Runs in VASP 6.6.1 with PBEsol gave the minimum optical phonon frequency, minimum direct gap, maximum zone-centre phonon frequency without LO shift and formation energy of the 6 crystals that contain antimony listed in the table.

```
crystal        structure  min. optical phonon at Γ (cm⁻¹)  minimum direct gap (eV)  max. phonon at Γ, no LO shift (cm⁻¹)  formation energy (eV/atom)
Mg2SbCl             P3m1                             41.9                     0.85                                 318.5                      -0.808
BaCaSb4O12         P-31m                             63.5                     3.00                                 674.5                      -2.005
K2Mg2SbP            P4mm                             85.0                     1.17                                 301.5                      -0.597
Co2SbAsSe2          P2_1                            110.8                     0.57                                 302.1                      -0.389
B5SbAs2P2          I-4m2                            116.7                     0.25                                 746.2                      -0.034
NbFeSb      half-Heusler                            211.4                     1.23                                 271.1                      -0.418
```

At the top of the range for formation energy stood B5SbAs2P2 with -0.034 eV/atom, and at the bottom stood BaCaSb4O12 with -2.005 eV/atom. In most cases, a crystal with a higher formation energy showed a smaller minimum direct gap. NbFeSb and Mg2SbCl were one exception. Although NbFeSb had the higher formation energy (-0.418 eV/atom, against -0.808 eV/atom for Mg2SbCl), its minimum direct gap of 1.23 eV was larger than the 0.85 eV of Mg2SbCl.